A table of crystals that contain niobium: effective electron mass and volume per atom

What follows is a set of 9 crystals that contain niobium, with the effective electron mass and volume per atom of each worked out by calculation with PBEsol in VASP.

```
crystal            structure  electron mass (mₑ)  volume per atom (Å³)
NbFeBi          half-Heusler                0.33                  18.1
NbGaO4                  C2/m                1.72                  12.4
TaNb2AsO10              P4mm                0.38                  17.5
K2TaNbO6                 R3m                0.47                  12.7
NbFeP           half-Heusler                0.27                  13.9
Rb2TaNbO6                 Pm                0.53                  13.3
ZrNbNO3                 P2_1                2.41                  11.2
Sr3Nb2O8                R-3m                0.43                  15.5
Li2Ta3NbAg2O12            R3                1.08                  11.4
```

As a loose trend, the effective electron mass is smaller in those crystals whose volume per atom is larger. The trend is not without exceptions. The volume per atom of TaNb2AsO10 is larger than that of NbFeP, 17.5 Å³ compared with 13.9 Å³, but the effective electron mass of TaNb2AsO10 is larger: 0.38 mₑ against 0.27 mₑ.